### The maximum atomic spin moments of crystals that contain manganese

Below are calculated values for 17 crystals that contain manganese. The table gives the maximum atomic spin moments, computed with LAK in VASP. These calculations start from structures relaxed with a different method, PBE. The mean atomic mass comes from the formula, not from the calculations.

```
crystal      structure  mean atomic mass (u)  max. spin moment of an atom (μB)
Ta2MnFe         P4/mmm                118.17                              1.68
MgMn6Al3As3      P-6m2                 50.74                              2.67
MnFeW2          P4/mmm                119.62                              2.75
MnGeO4            Cmmm                 31.93                              2.84
MnFe2Co            R3m                 56.39                              3.01
Mn3SnC           P-4m2                 59.11                              3.22
MnFe2             Fmmm                 55.54                              3.22
MnAl4CoNi4        P4mm                 45.66                              3.59
Mn6FePtN2       P4/mmm                 60.86                              3.61
MnSb         NiAs type                 88.35                              3.71
MnFeNi5Pd         Amm2                 63.83                              3.78
Mn4RhIr3Si4         Pm                 84.31                              3.84
Mn2Ni6Pd3Pt       Pmm2                 81.36                              3.98
MnPd            P4/mmm                 80.68                              4.12
Li2V3MnO8          R3m                 24.97                              4.28
Mn5CdSe6          C2/m                 71.74                              4.48
LiNbMnO4        P4_322                 31.25                              4.50
```

In this table, the maximum atomic spin moment and the mean atomic mass show no clear relation. Mn5CdSe6 and LiNbMnO4 are close in maximum atomic spin moment, at 4.48 μB and 4.50 μB. In mean atomic mass they are far apart, at 71.74 u and 31.25 u.